**Calculated minimum direct gap and ionisation energy of films with (11-20) faces**

Here are the calculated minimum direct gap and ionisation energy of 7 films with (11-20) faces. Method: HSE06+D3(BJ), run in VASP. Before the calculations, the structures were relaxed with PBE.

```
crystal            crystal structure   film  minimum direct gap (eV)  ionisation energy (eV)
LiCl(11-20)                 wurtzite  5.9 Å                      7.1                   8.450
Al4AsP3(11-20)                   R3m  3.9 Å                      3.0                   6.439
GaAgSbCl(11-20)                  R3m  8.7 Å                      2.3                   5.639
Al2GaAsP2(11-20)                P3m1  7.9 Å                      2.2                   5.921
Sr2AgAuBi2(11-20)              P-6m2  4.9 Å                      1.2                   4.084
Al3SbAsP(11-20)                 P3m1  6.2 Å                      0.7                   5.560
AlGaBiSb(11-20)                  R3m  6.7 Å                      0.6                   4.746
```

A higher ionisation energy tends to go with a larger minimum direct gap. Al2GaAsP2(11-20) and GaAgSbCl(11-20) break the trend. With 5.921 eV, the ionisation energy of Al2GaAsP2(11-20) is higher than the 5.639 eV of GaAgSbCl(11-20). The minimum direct gap of Al2GaAsP2(11-20) is smaller, though: 2.2 eV against 2.3 eV. The 3 crystals that contain antimony have a mean minimum direct gap of 1.2 eV. For the others, the mean is 3.4 eV.